## Data brief on crystals that contain gallium: band gaps

I ran HSEsol calculations in VASP 6.6.1 on 12 crystals that contain gallium, and the table below collects their band gaps. All calculations start from structures relaxed with LDA. The mean atomic mass is not a calculated result. It follows directly from the formula.

| crystal | mean atomic mass (u) | band gap (eV) |
|---|---|---|
| GaInBiAs (P3m1) | 117.1 | 0.00 |
| GaInSbAs (P3m1) | 95.3 | 0.00 |
| Al3Ga3Sb5N (P3m1) | 76.1 | 0.00 |
| GaAlSb2 (P3m1) | 85.1 | 0.90 |
| Ga2AsP (P3m1) | 61.3 | 1.82 |
| Ga3SbAsP (Imm2) | 72.8 | 1.16 |
| GaIn3As4 (P-43m) | 89.2 | 0.69 |
| Ga2InAs3 (Imm2) | 79.8 | 1.07 |
| Ga2In2Te3Se (Fmm2) | 103.9 | 0.00 |
| Ga3Sb2As (I-4m2) | 87.9 | 0.86 |
| GaInAsP (P3m1) | 72.6 | 1.22 |
| GaPO4 (P3_121) | 27.4 | 6.76 |

Where the mean atomic mass is higher, the band gap is usually smaller. I note an exception in Ga3Sb2As and Al3Ga3Sb5N. The mean atomic mass is 87.9 u for Ga3Sb2As and 76.1 u for Al3Ga3Sb5N, and the band gap is 0.86 eV and 0.00 eV, so the band gap of Ga3Sb2As is larger. Mean band gap: 2.74 eV for the 4 crystals that contain phosphorus, 0.44 eV for all others.